# Calculated values for films with (110) faces: ionisation energy and electron affinity

Here we turn to 6 films with (110) faces. Their ionisation energy and electron affinity, as listed in the table, come from calculations with PW91 performed in PySCF 2.15.1. Geometries were taken from an earlier relaxation with PBE.

```
crystal	crystal structure	film	ionisation energy (eV)	electron affinity (eV)
AlSb(110)	zinc blende	6.6 Å	4.90	4.9
CdTe(110)	zinc blende	7.0 Å	5.31	3.7
SnPbTe2(110)	P4/mmm	9.7 Å	4.31	3.9
InCuSe2(110)	I-42d	4.2 Å	5.32	4.1
SnSe2(110)	I-42d	22.3 Å	6.16	5.1
Rb2BrCl(110)	P4/mmm	8.7 Å	5.40	1.7
```

The largest electron affinity in the table, 5.1 eV, belongs to SnSe2(110), whereas Rb2BrCl(110) has the smallest, 1.7 eV. In this set, knowing the ionisation energy of a crystal says little about its electron affinity.